# Computed volume per atom and density of states near the Fermi level for crystals of space group P4mm

Using r2SCAN in the unnamed code, we calculated the volume per atom and density of states near the Fermi level of 13 crystals of space group P4mm, and the results are listed below. The column for mean atomic mass is taken from the formula of each crystal, not from the calculations.

```
crystal     mean atomic mass (u)  volume per atom (Å³)  DOS within 0.2 eV of the Fermi level (states/eV per atom)
TiNbCN                        42                10.453                                                       0.40
ZrAlCuAg                      72                16.500                                                       0.59
Al3Ni2Cu3                     49                12.255                                                       0.38
TiAlPt2                      116                15.719                                                       0.44
TaCuRhRu                     112                14.176                                                       0.41
TiTaRhRu                     108                15.116                                                       0.77
Ti2TaWN2                      81                12.270                                                       0.79
TaAlCoCu                      83                13.124                                                       0.57
CoNi4Pd2Pt                    88                12.441                                                       0.80
Hf2V2SiGe                     93                16.113                                                       0.39
Ti2V2SiGe                     50                14.659                                                       0.54
FeNi4Pd2Pt                    87                12.537                                                       0.94
Zr2V2SiGe                     64                16.576                                                       0.43
```

The highest density of states near the Fermi level in the table belongs to FeNi4Pd2Pt (0.94 states/eV per atom). The lowest density of states near the Fermi level belongs to Al3Ni2Cu3 (0.38 states/eV per atom). In this table, mean atomic mass and density of states near the Fermi level show no clear relation to each other. A mean density of states near the Fermi level of 0.73 states/eV per atom applies to the 3 crystals that contain platinum, against 0.53 states/eV per atom for all other entries. In the series Ti2V2SiGe 0.54 states/eV per atom, Zr2V2SiGe 0.43 states/eV per atom, Hf2V2SiGe 0.39 states/eV per atom, only one element changes, moving down its group, and the density of states near the Fermi level falls at every step.